### Calculated band gaps of crystals of three elements

For 9 crystals of three elements, the band gaps were obtained from rSCAN calculations carried out with GPAW 26.7.0, and the results are collected in the following table. The crystal structures used in these calculations had previously been relaxed with PBEsol. Mean atomic masses are fixed by the chemical formula and therefore require no calculation.

```
crystal	structure	mean atomic mass (u)	band gap (eV)
YNiIr	Imma	113	0.0
SrAuSb	P6_3/mmc	135	0.0
Zr4AlCd	P-6m2	84	0.0
NaAgF2	R-3m	42	1.9
Al4GaP5	Cm	33	1.9
Sr2TeSe	P4/mmm	95	2.2
SiSn2C3	Cmc2_1	50	2.6
Si2SnO6	C2	30	4.0
TiSi2O6	C222	22	4.7
```

As a rule, those crystals whose mean atomic mass is higher have a band gap that is smaller. Not every crystal fits. SiSn2C3 has a higher mean atomic mass than Al4GaP5 (50 u against 33 u), but a larger band gap (2.6 eV against 1.9 eV). Those 3 crystals in the table that contain silicon average 3.8 eV in band gap, while the others average 1.0 eV.